**Results for single layers: band gap, effective electron mass, ionisation energy and mean nearest-neighbour distance**

For each of 13 single layers, the workflow calculated the band gap, effective electron mass, ionisation energy and mean nearest-neighbour distance with r2SCAN+D3(BJ), using GPAW 26.7.0. The results are collected in the following table.

| crystal | band gap (eV) | electron mass (mₑ) | ionisation energy (eV) | mean nearest-neighbour distance (Å) |
|---|---|---|---|---|
| Bi2Se3 | 1.216 | 0.13 | 6.18 | 2.894 |
| ZrSn2S6 | 1.357 | 0.71 | 6.98 | 2.560 |
| HfS2 | 1.653 | 0.45 | 6.72 | 2.544 |
| WS2 | 1.971 | 0.30 | 5.94 | 2.406 |
| PtO2 | 2.075 | 1.39 | 7.27 | 2.027 |
| SiS2 | 2.095 | 0.28 | 5.86 | 2.151 |
| HgI2 | 2.301 | 0.47 | 6.46 | 2.838 |
| SbI3 | 2.459 | 0.43 | 6.33 | 3.036 |
| ZnPS3 | 2.717 | 0.29 | 6.33 | 2.136 |
| CdI2 | 2.927 | 0.47 | 6.65 | 3.003 |
| PbF4 | 3.603 | 0.97 | 11.04 | 2.031 |
| AlCl3 | 6.283 | 1.32 | 8.29 | 2.324 |
| MgCl2 | 7.085 | 0.41 | 8.64 | 2.500 |

Across the table, crystals with a higher ionisation energy mostly have a larger effective electron mass as well, although the link is not strict. Not every pair fits the tendency. The ionisation energy of MgCl2 (8.64 eV) is higher than that of HgI2 (6.46 eV), but the effective electron mass of MgCl2, 0.41 mₑ, is smaller than the 0.47 mₑ found for HgI2. Another case that does not follow the tendency involves PbF4 and PtO2. The ionisation energy of PbF4 is higher (11.04 eV against 7.27 eV), but its effective electron mass of 0.97 mₑ is smaller than that of PtO2, which is 1.39 mₑ. The largest effective electron mass in this set belongs to PtO2 (1.39 mₑ), and the smallest effective electron mass belongs to Bi2Se3 (0.13 mₑ).